The table holds 10 crystals of space group C2/m. It lists their Young's modulus, transverse speed of sound, Poisson's ratio and mean nearest-neighbour distance. SevenNet was used to compute these with SevenNet-l3i5.

```
crystal     Young's modulus (GPa)  transverse speed of sound (km/s)  Poisson's ratio  mean nearest-neighbour distance (Å)
Rb6Br5Cl                     17.3                               1.4             0.30                                 3.58
CdPb5Se2S4                   53.9                               1.7             0.30                                 2.87
HfSi3S8                      92.5                               3.1             0.25                                 2.29
MgSb2O6                     106.1                               2.8             0.31                                 1.97
YAl3O6                      184.5                               4.4             0.27                                 1.85
Ca2ZrTiO6                   209.8                               4.4             0.28                                 2.07
Ti2Cr2C3                    225.6                               4.0             0.29                                 2.00
Al4GeO8                     236.7                               4.9             0.27                                 1.81
MnFe6                       259.2                               3.3             0.36                                 2.41
Hf2SiGeO8                   301.0                               4.0             0.27                                 1.88
```

- Of all crystals here, Rb6Br5Cl has the largest mean nearest-neighbour distance. Its value is 3.58 Å. The smallest mean nearest-neighbour distance is that of Al4GeO8, at 1.81 Å.
- The mean nearest-neighbour distance mostly falls as the transverse speed of sound grows. A few crystals may break this pattern.
- Compare Ca2ZrTiO6 with MgSb2O6. The transverse speed of sound is higher for Ca2ZrTiO6, at 4.4 km/s against 2.8 km/s. The mean nearest-neighbour distance of Ca2ZrTiO6, 2.07 Å, is nevertheless larger than that of MgSb2O6, 1.97 Å.

Calculations of this kind do not show whether all of these crystals can be made. Some exist only on paper.